# Table of mean nearest-neighbour distance, electron affinity and ionisation energy for films that contain oxygen

Below are 9 films that contain oxygen, each with its mean nearest-neighbour distance, electron affinity and ionisation energy as calculated with r2SCAN in VASP.

| crystal | crystal structure | film | mean nearest-neighbour distance (Å) | electron affinity (eV) | ionisation energy (eV) |
|---|---|---|---|---|---|
| ScInO3(11-20) | P3m1 | 8.4 Å | 2.0455 | 3.5 | 6.1 |
| RbO(100) | Immm | 6.2 Å | 2.1517 | 0.8 | 2.1 |
| SiGeO4(100) | Cmmm | 15.2 Å | 1.7775 | 4.8 | 8.3 |
| La2SO2(11-20) | P-3m1 | 6.0 Å | 2.4356 | 1.5 | 4.1 |
| ScOF(010) | P2_1/c | 5.1 Å | 1.9611 | 0.9 | 4.0 |
| SiO2(0001) | P3_221 | 5.5 Å | 1.5667 | 4.4 | 8.6 |
| In2O3(0001) | R-3c | 12.1 Å | 2.0903 | 4.6 | 6.4 |
| TiO2(001) | Pnma | 18.0 Å | 1.8379 | 3.9 | 6.9 |
| MgO(10-10) | wurtzite | 11.4 Å | 1.9273 | 2.1 | 5.6 |

Crystals with a higher ionisation energy mostly have a smaller mean nearest-neighbour distance. In2O3(0001) and ScOF(010) go against this. In2O3(0001) has the higher ionisation energy, 6.4 eV to 4.0 eV, while its mean nearest-neighbour distance of 2.0903 Å is larger than the 1.9611 Å of ScOF(010). The mean nearest-neighbour distance ranges from 1.5667 Å for SiO2(0001) up to 2.4356 Å for La2SO2(11-20).